**Computed values: surface energy and mean nearest-neighbour distance of films that contain zirconium**

The table covers 20 films that contain zirconium. Its columns give the surface energy and mean nearest-neighbour distance. Every value comes from a calculation with PET-OMat-S in UPET.

```
crystal	crystal structure	film	surface energy (J/m²)	mean nearest-neighbour distance (Å)
ZrTi2N3(010)	Immm	8.7 Å	1.1	2.105
SrZrBi2(11-20)	R-3m	6.5 Å	0.6	3.056
ZrTi2CN2(110)	I4mm	8.7 Å	1.1	2.096
ZrRuN2(11-20)	R-3m	5.0 Å	2.6	2.125
Zr2HfN3(001)	I4/mmm	13.6 Å	1.3	2.250
ZrTiSi4(010)	Pmmn	3.6 Å	1.5	2.492
Zr2HfAl3Ni3(010)	Amm2	11.9 Å	2.0	2.544
BaZrPI(11-20)	R3m	4.1 Å	0.5	2.772
Zr3Si2(100)	P4/mbm	10.7 Å	2.1	2.632
ZrTiSiGe(001)	P2_1/m	13.6 Å	2.2	2.578
Zr2Ti2VN5(010)	Imm2	4.4 Å	1.1	2.085
Zr2CN(11-20)	R-3m	8.2 Å	2.7	2.204
Zr4HfN5(001)	I4/m	9.1 Å	1.2	2.207
ZrHf4C2N3(010)	Imm2	9.2 Å	1.3	2.225
MgZrN2(11-20)	R-3m	4.8 Å	2.7	2.165
Zr2CS(11-20)	P6_3/mmc	3.4 Å	1.7	2.257
ZrTiC2(11-20)	R-3m	9.5 Å	3.0	2.123
ZrO2(100)	Pca2_1	7.9 Å	1.1	2.009
ZrHfNi2Sn2(11-20)	R3m	4.2 Å	1.6	2.494
ZrHfSi2(010)	P2_1/c	13.8 Å	2.2	2.580
```

Knowing the mean nearest-neighbour distance of a crystal in this table says little about its surface energy. The mean nearest-neighbour distance ranges from 2.009 Å for ZrO2(100) to 3.056 Å for SrZrBi2(11-20).